# Extinction coefficients at 193 nm for a set of crystals that contain iron

For 13 crystals that contain iron, the table gives the extinction coefficients at 193 nm. These are calculated values, obtained with PBEsol in VASP 6.6.1. The mean atomic mass is not a calculated result. It follows directly from the chemical formula.

| crystal | mean atomic mass (u) | extinction coefficient at 193 nm |
|---|---|---|
| FeNi6Sn (P4/mmm) | 65.8 | 2.042 |
| In6FeOs (Pmn2_1) | 116.9 | 2.441 |
| FeSi2 (P4/mmm) | 37.3 | 3.254 |
| FeRuSi4 (Pmma) | 44.9 | 3.115 |
| Fe2CoGe (F-43m) | 60.8 | 1.862 |
| Fe2CoSi (F-43m) | 49.7 | 1.887 |
| In3Fe (P4_2/mnm) | 100.1 | 2.323 |
| Fe4Co2SiGe (Pmn2_1) | 55.2 | 1.924 |
| FeRuSi4 (P4/mmm) | 44.9 | 2.975 |
| In12FeOs3 (Amm2) | 125.3 | 2.484 |
| TaFePb2O6 (P4/mmm) | 74.7 | 1.953 |
| Ti2FeNiO6 (R3) | 30.6 | 1.206 |
| FeSi (P2_13) | 42.0 | 2.456 |

The highest extinction coefficient at 193 nm in the table belongs to FeSi2, at 3.254. At the other end, Ti2FeNiO6 has the lowest extinction coefficient at 193 nm, at 1.206. Knowing the mean atomic mass of a crystal here tells you little about its extinction coefficient at 193 nm, because the two do not track each other in any clear way.